# Substitution energy and change in volume per atom calculated for ruthenium-doped crystals

The table below gives the substitution energy and change in volume per atom for 9 ruthenium-doped crystals. All values were obtained from PBEsol calculations carried out in VASP 6.6.1.

```
crystal,crystal structure,defect,substitution energy (eV),change in volume (%)
CsMo3S3,P6_3/m,"Ru-doped, cell of 28 atoms",1.49,-0.50
FeCo2Si,Heusler,"Ru-doped, cell of 32 atoms",1.18,0.97
SrIr2,cubic Laves,"Ru-doped, cell of 24 atoms",0.90,0.30
Co,fcc,"Ru-doped, cell of 27 atoms",0.85,1.15
Zn11Ir2,I-43m,"Ru-doped, cell of 26 atoms",0.72,0.05
Re2MoSe4,P1,"Ru-doped, cell of 28 atoms",0.69,-0.38
Pd,fcc,"Ru-doped, cell of 27 atoms",0.64,-0.31
Co3IrSi3Ge,R3,"Ru-doped, cell of 32 atoms",-0.01,-0.16
MnAl6,Cmcm,"Ru-doped, cell of 28 atoms",-1.07,0.89
```

We find no evident connection between the change in volume per atom and the substitution energy for this set of crystals. Of all entries, the change in volume per atom is largest for Ru-doped Co, at 1.15 %, and smallest for Ru-doped CsMo3S3, at -0.50 %. Separating the 3 crystals that contain cobalt from the rest gives mean values of the change in volume per atom of 0.65 % and 0.01 %, respectively. Defect energies are reported for neutral defects, taking the pure elements as the source and sink of exchanged atoms.